## Volume per atom and density of states near the Fermi level in crystals of space group P3m1, computed values

For 6 crystals of space group P3m1, volume per atom and density of states near the Fermi level were computed using rev-vdW-DF2 in VASP, and the results are collected below. Unlike the other columns, the mean atomic mass needs no calculation, only the formula.

| crystal | volume per atom (Å³) | DOS within 0.2 eV of the Fermi level (states/eV per atom) | mean atomic mass (u) |
|---|---|---|---|
| SnC | 16.71 | 0.23 | 65.36 |
| TiWTeS3 | 20.11 | 0.60 | 75.91 |
| CuGeSb2S5 | 20.69 | 0.47 | 60.00 |
| Ta2MoSe4S2 | 21.23 | 0.55 | 93.09 |
| PtTeSe | 22.63 | 0.34 | 133.88 |
| Hf2PtTe2Se4 | 25.07 | 0.19 | 124.79 |

In general, volume per atom and mean atomic mass go up together here, with a few departures. Not every pair fits. CuGeSb2S5 has 20.69 Å³ for the volume per atom and SnC has 16.71 Å³, but the mean atomic mass of CuGeSb2S5 (60.00 u) is lower than that of SnC (65.36 u). Splitting the table, the 3 crystals that contain selenium give a mean volume per atom of 22.98 Å³, and the remaining ones 19.17 Å³. Of all entries, Hf2PtTe2Se4 has the largest volume per atom (25.07 Å³) and SnC the smallest (16.71 Å³).